A table of density, band gap, maximum zone-centre phonon frequency without LO shift and minimum optical phonon frequency for crystals that contain chlorine

For this part of the report we calculated the density, band gap, maximum zone-centre phonon frequency without LO shift and minimum optical phonon frequency of 12 crystals that contain chlorine using optB88-vdW in SIESTA 5.4.2, and the results are collected in the table.

```
crystal	density (g/cm³)	band gap (eV)	max. phonon at Γ, no LO shift (cm⁻¹)	min. optical phonon at Γ (cm⁻¹)
Ag3AuCl4 (P-43m)	5.00	0.86	204.83	-34.13
ZrSnCl6 (P-31m)	2.93	2.36	327.36	28.33
KHgCl3 (cubic perovskite)	3.80	0.00	246.80	-34.07
Ca2H2BrCl (P4mm)	3.05	4.10	1032.88	109.87
InCuCl4 (C2/m)	3.75	0.42	279.20	10.84
CuCl (P4/nmm)	4.28	1.07	235.16	47.29
Cd2AsCl (R3m)	4.79	0.00	205.17	20.76
AgBiCl4 (C2/m)	4.78	1.32	241.47	21.98
HfNCl (R-3m)	7.34	2.09	618.45	105.11
Mg4PCl5 (P-62m)	2.03	2.77	377.90	69.67
KPbCl3 (cubic perovskite)	3.21	2.16	176.50	-63.07
LiBiCl4 (C2/m)	3.96	2.68	295.76	65.63
```

When we compare the minimum optical phonon frequency with the band gap, we see that a higher minimum optical phonon frequency usually comes with a larger band gap. Cd2AsCl and KPbCl3 depart from this pattern. The minimum optical phonon frequency is higher for Cd2AsCl (20.76 cm⁻¹) than for KPbCl3 (-63.07 cm⁻¹), yet the band gap of Cd2AsCl, at 0.00 eV, is smaller than the 2.16 eV found for KPbCl3. Negative entries in this phonon table are imaginary frequencies written with a minus sign. They show that the structure isn't stable as it is.